This table holds the estimated Vickers hardness and density for 6 crystals that contain arsenic. None of it is measured: the numbers were computed with r2SCAN, using the unnamed code.

| crystal | estimated Vickers hardness (GPa) | density (g/cm³) |
|---|---|---|
| GaIn2Sb2As (Imm2) | 4.02 | 5.6 |
| Ga2InSbAs2 (P3m1) | 5.13 | 5.4 |
| GaInAsP (Pmm2) | 5.99 | 5.0 |
| Ga2In2AsP3 (Cmm2) | 6.27 | 4.7 |
| Al4SbAs2P (P3m1) | 6.23 | 3.6 |
| Al3AsPN (P3m1) | 6.84 | 3.2 |

Of all the entries, GaIn2Sb2As has the highest density, at 5.6 g/cm³, and Al3AsPN has the lowest, at 3.2 g/cm³. If you sort by density, you will see the estimated Vickers hardness fall as the density rises for most of the crystals, though not for every one. An exception to watch for is Ga2In2AsP3. Its density of 4.7 g/cm³ is above the 3.6 g/cm³ of Al4SbAs2P, and still its estimated Vickers hardness (6.27 GPa) is higher than that of Al4SbAs2P (6.23 GPa).

These results do not show whether all the crystals here can be made. Some of them exist only on paper.